### Table of band gap and density for crystals of space group Cm

The table below lists the band gap and density of 14 crystals of space group Cm, calculated with PBEsol in VASP 6.6.1. No calculation is needed for the mean atomic mass, which is fixed by the formula of each crystal.

| crystal | mean atomic mass (u) | band gap (eV) | density (g/cm³) |
|---|---|---|---|
| Li4VInO6 | 24.13 | 2.524 | 3.5 |
| MgVAsO6 | 27.35 | 2.193 | 3.7 |
| Sr4MgTi3O10 | 37.69 | 0.000 | 4.4 |
| Al3InCd2O8 | 39.18 | 1.202 | 5.7 |
| Zn5SeS4 | 53.41 | 1.809 | 4.5 |
| LaScTa2O8 | 56.15 | 3.334 | 7.0 |
| TiTaNb5N7 | 56.53 | 0.000 | 9.1 |
| Al4BSb2As3 | 58.70 | 0.000 | 4.1 |
| Lu3AlO6 | 64.79 | 3.278 | 8.1 |
| HfCdO3 | 67.78 | 2.084 | 9.2 |
| Mg2InCuSe4 | 67.86 | 0.000 | 4.5 |
| Ga6As5P | 68.66 | 0.637 | 5.1 |
| Ti2CuW2 | 105.39 | 0.000 | 11.6 |
| InAu | 155.89 | 0.000 | 12.5 |

On the whole, density increases along with mean atomic mass: where the mean atomic mass is higher, the density is usually higher too. A counterexample is given by Al4BSb2As3 and Al3InCd2O8. Although Al4BSb2As3 has the higher mean atomic mass (58.70 u against 39.18 u), a lower density is obtained for it (4.1 g/cm³ against 5.7 g/cm³). Al4BSb2As3 is the less dense of the two even though its atoms are heavier. This is explained by the room they take up: the volume per atom is 23.57 Å³ for Al4BSb2As3 against 11.42 Å³ for Al3InCd2O8. Since density is mean atomic mass divided by volume per atom, the larger volume more than offsets the heavier atoms. Likewise, for Mg2InCuSe4 and TiTaNb5N7 the mean atomic mass is higher for Mg2InCuSe4 (67.86 u against 56.53 u), while the density of Mg2InCuSe4 is lower (4.5 g/cm³ against 9.1 g/cm³). For Mg2InCuSe4, the mean atomic mass is higher than for TiTaNb5N7, yet the density is lower. This follows from the volumes per atom, 25.12 Å³ for Mg2InCuSe4 against 10.34 Å³ for TiTaNb5N7: density is mean atomic mass divided by volume per atom, and the volume ratio exceeds the mass ratio.